Table: effective hole mass and effective electron mass for crystals of three elements

The table below lists the effective hole mass and effective electron mass of 10 crystals of three elements, which I calculated with HSE06 in VASP 6.6.1. Before these calculations, the structures had been relaxed with another method, namely PBEsol. Unlike the other values, the mean atomic mass follows from the chemical formula and not from the calculations.

```
crystal  structure  hole mass (mₑ)  mean atomic mass (u)  electron mass (mₑ)
ZnCd3S4      P-43m             0.4                    66               0.177
Al3AsP2       P3m1             0.3                    36               0.313
CsMnSb      P4/nmm             0.6                   103               0.433
ScNbO4        Cmmm             1.9                    34               0.852
AgHS        Pmc2_1             0.7                    47               0.338
CaTiO3        Amm2             1.2                    27               0.729
Al2AsP      Pmn2_1             0.4                    40               0.315
AlBN2         P3m1             0.8                    16               0.475
KTlO          C2/m             1.3                    86               0.394
MgZnO2       I-42d             1.3                    30               0.315
```

The effective hole mass ranges from 0.3 mₑ for Al3AsP2 up to 1.9 mₑ for ScNbO4. Where the effective electron mass is larger, the effective hole mass is mostly larger as well. I would point to CsMnSb and MgZnO2 as a case that goes against this. Although CsMnSb has the larger effective electron mass (0.433 mₑ, compared with 0.315 mₑ), its effective hole mass (0.6 mₑ) is smaller than that of MgZnO2 (1.3 mₑ). Of the crystals in the table, 4 contain oxygen. Their mean effective hole mass is 1.4 mₑ, against 0.5 mₑ for the remaining ones. With 0.313 mₑ and 0.315 mₑ, Al3AsP2 and MgZnO2 are almost equal in effective electron mass. Their effective hole mass, however, is 0.3 mₑ and 1.3 mₑ.